### Formation energy, band gap and mean nearest-neighbour distance for a set of crystals that contain scandium

For each of 12 crystals that contain scandium, formation energy, band gap and mean nearest-neighbour distance are given. These were obtained with PBE, run in VASP.

| crystal | formation energy (eV/atom) | band gap (eV) | mean nearest-neighbour distance (Å) |
|---|---|---|---|
| LaYSc2O6 (P4/mmm) | -3.21 | 2.56 | 2.18 |
| Sc2AlBi3 (P-6m2) | -0.29 | 0.00 | 3.01 |
| SrLi3ScTe4 (P-43m) | -0.99 | 1.99 | 2.89 |
| ScAlBr4Cl2 (P-1) | -1.49 | 2.13 | 2.47 |
| Cs2ScAuI6 (P4/mmm) | -1.20 | 0.00 | 3.12 |
| LuScO3 (P-3m1) | -3.51 | 3.62 | 2.17 |
| Sc4S3O3 (R32) | -2.51 | 1.38 | 2.27 |
| Y2Sc3N5 (R-3m) | -1.79 | 0.00 | 2.32 |
| ScInCu2O4 (P-3m1) | -1.76 | 0.63 | 1.93 |
| Sc2GaInN4 (Fmmm) | -0.81 | 1.44 | 2.21 |
| ScTa2AlO8 (Imm2) | -3.02 | 2.73 | 1.97 |
| ScInGeTe4 (Cmme) | -0.45 | 0.00 | 2.96 |

A tendency is seen: as the mean nearest-neighbour distance rises, the formation energy mostly rises with it. The trend is not followed by LaYSc2O6 and ScInCu2O4. The mean nearest-neighbour distance of LaYSc2O6 is larger (2.18 Å, against 1.93 Å for ScInCu2O4), while the formation energy of LaYSc2O6, at -3.21 eV/atom, is lower than the -1.76 eV/atom of ScInCu2O4. The formation energy ranges from -3.51 eV/atom for LuScO3 to -0.29 eV/atom for Sc2AlBi3. The mean formation energy is -2.80 eV/atom for the 5 crystals that contain oxygen and -1.00 eV/atom for all others. LuScO3 and Sc2GaInN4 have nearly the same mean nearest-neighbour distance (2.17 Å and 2.21 Å), but their formation energy differs clearly: -3.51 eV/atom against -0.81 eV/atom. Band gaps from PBE are usually underestimated relative to measurement.